### A worked example: Poisson's ratio, transverse speed of sound and longitudinal speed of sound in crystals that contain aluminium

Each row of the table is one of 12 crystals that contain aluminium, and the columns give the Poisson's ratio, transverse speed of sound and longitudinal speed of sound. These values were obtained by calculation with PET-OMAD-S in UPET 0.3.1.

```
crystal     structure  Poisson's ratio  transverse speed of sound (km/s)  longitudinal speed of sound (km/s)
AlGa3Ir4        Im-3m           0.3405                             2.284                                4.64
Al2In3As4N        R3m           0.3078                             2.406                                4.57
AlNiCu2          P2/m           0.3364                             2.699                                5.44
YAlN2            Ima2           0.3944                             2.718                                6.51
Al5Cu            Pmmm           0.3448                             2.898                                5.95
Al3Ga2As5         R3m           0.2648                             2.912                                5.15
Al3As2P          Imm2           0.2787                             3.375                                6.09
LaY3Al8         P-4m2           0.2181                             3.428                                5.71
AlGaIn2N4       P-42m           0.2935                             3.529                                6.53
Al2GaP2N         Imm2           0.2695                             4.056                                7.22
ScAlN2           C2/m           0.3023                             4.753                                8.93
CaAl2C2         P-3m1           0.1689                             5.886                                9.33
```

Start by finding the ends of the range. CaAl2C2 has the highest longitudinal speed of sound in the table, 9.33 km/s, and Al2In3As4N has the lowest longitudinal speed of sound, 4.57 km/s. As a rough rule, crystals with a higher longitudinal speed of sound also tend to have a higher transverse speed of sound. Not every pair follows this rule. YAlN2 has a higher longitudinal speed of sound than LaY3Al8 (6.51 km/s against 5.71 km/s), yet its transverse speed of sound is lower: 2.718 km/s against 3.428 km/s. A mean longitudinal speed of sound of 5.27 km/s for the 3 crystals that contain arsenic stands against 6.70 km/s for all the others.